Listed are 13 crystals of space group P2/m together with their maximum zone-centre phonon frequency without LO shift, Poisson's ratio and shear modulus. The numbers come from calculations with PBEsol, run in the unnamed code.

| crystal | max. phonon at Γ, no LO shift (cm⁻¹) | Poisson's ratio | shear modulus (GPa) |
|---|---|---|---|
| SiGeSn2O8 | 835 | 0.281 | 115.30 |
| TiTaNb2C4 | 721 | 0.218 | 218.01 |
| WMo3N4 | 637 | 0.234 | 251.40 |
| HfNbMo2N4 | 611 | 0.257 | 193.47 |
| NaScZn4N4 | 585 | 0.242 | 81.53 |
| Al4Co3Ni2Ru3 | 378 | 0.284 | 109.61 |
| ScVMo2 | 298 | 0.365 | 51.72 |
| ZrVMo2 | 270 | 0.378 | 50.96 |
| HfVMo2 | 265 | 0.369 | 57.03 |
| SrCaMg4Sb4 | 264 | 0.231 | 27.23 |
| SrEuMg4Sb4 | 259 | 0.228 | 27.64 |
| BaSrMg4Sb4 | 259 | 0.230 | 26.34 |
| Pb2SeS | 208 | 0.266 | 31.40 |

The highest maximum zone-centre phonon frequency without LO shift in the table belongs to SiGeSn2O8, at 835 cm⁻¹. At the other end, Pb2SeS has the lowest maximum zone-centre phonon frequency without LO shift, at 208 cm⁻¹. Crystals with a higher maximum zone-centre phonon frequency without LO shift tend to have a higher shear modulus as well, though the trend has exceptions. The trend does not hold for SiGeSn2O8 compared with WMo3N4. Although SiGeSn2O8 has the higher maximum zone-centre phonon frequency without LO shift, 835 cm⁻¹ against 637 cm⁻¹, its shear modulus of 115.30 GPa is lower than the 251.40 GPa of WMo3N4. There is also an exception in SrCaMg4Sb4 relative to Pb2SeS. Its maximum zone-centre phonon frequency without LO shift of 264 cm⁻¹ is higher than the 208 cm⁻¹ of Pb2SeS, but its shear modulus of 27.23 GPa is lower than Pb2SeS's 31.40 GPa.